# Calculated elastic constant C13, elastic constant C11 and minimum optical phonon frequency of crystals that contain calcium

The table lists the elastic constant C13, elastic constant C11 and minimum optical phonon frequency of 19 crystals that contain calcium. All values were calculated with PET-OMat-S in UPET.

| crystal | structure | C13 (GPa) | C11 (GPa) | min. optical phonon at Γ (cm⁻¹) |
|---|---|---|---|---|
| CaBe3O4 | I-42m | 130 | 256 | 227 |
| CaFeCoP2 | I-4m2 | 51 | 245 | 193 |
| CaPtB2O6 | R-3 | 84 | 252 | 171 |
| CaCo2O6 | P-31m | 63 | 181 | 171 |
| CaLiP | P-62m | 26 | 89 | 147 |
| CaLi4MgSi2 | R3m | 19 | 84 | 109 |
| CaGaNi2Si | I4mm | 83 | 134 | 108 |
| CaSm | P4/mmm | 19 | 46 | 106 |
| SrCa2As2 | P-3m1 | 25 | 67 | 92 |
| CaZrNi10 | P6/mmm | 95 | 247 | 81 |
| CaGa2H2 | P-3m1 | 21 | 111 | 66 |
| Ca2AlCd2As | P-6 | 34 | 73 | 64 |
| CaAlSbS | R3m | 25 | 72 | 59 |
| Ca3Ag3BiP2 | P-6 | 34 | 93 | 56 |
| CaSnS3 | R3m | 27 | 60 | 55 |
| CaLa4HgSe8 | I-4 | 28 | 50 | 16 |
| CsRbCa2Cl6 | P4/mmm | 10 | 52 | 14 |
| CaCuGeSe3 | P-6 | 18 | 89 | −100 |
| Ca2MnCuO6 | P4/mmm | 84 | 215 | −201 |

The elastic constant C11 is highest for CaBe3O4, at 256 GPa. It is lowest for CaSm, at 46 GPa. Crystals with a higher elastic constant C11 mostly have a higher elastic constant C13 as well. CaCuGeSe3 and CaLa4HgSe8 break the pattern. The elastic constant C11 is 89 GPa for CaCuGeSe3 and 50 GPa for CaLa4HgSe8. The elastic constant C13 is 18 GPa for CaCuGeSe3 and 28 GPa for CaLa4HgSe8, so that of CaCuGeSe3 is lower. Negative values in the phonon table mark imaginary frequencies. Where they occur, the structure is not stable in this form.